Listed here are the ionisation energy, band gap and electron affinity of 6 sheets that contain oxygen. All values were obtained from LAK calculations run in VASP. Geometries were taken from a previous relaxation with rev-vdW-DF2.

```
crystal          form  ionisation energy (eV)  band gap (eV)  electron affinity (eV)
ScHO2        3 layers                    5.63            4.8                    0.81
PbO          2 layers                    4.37            2.4                    1.99
PbHClO       2 layers                    6.17            3.6                    2.57
PbC2O4   single layer                    6.14            3.5                    2.63
PdSeO3       2 layers                    5.46            1.5                    3.99
ZnPtO2       2 layers                    5.91            1.2                    4.70
```

In terms of band gap, ScHO2 comes out on top with 4.8 eV, and ZnPtO2 at the bottom with 1.2 eV. Electron affinity and band gap run roughly against each other: the crystals with a larger electron affinity mostly have a smaller band gap. Exceptions exist, such as PbHClO compared with PbO. The electron affinity of PbHClO (2.57 eV) is larger than that of PbO (1.99 eV), but its band gap (3.6 eV) is larger than 2.4 eV.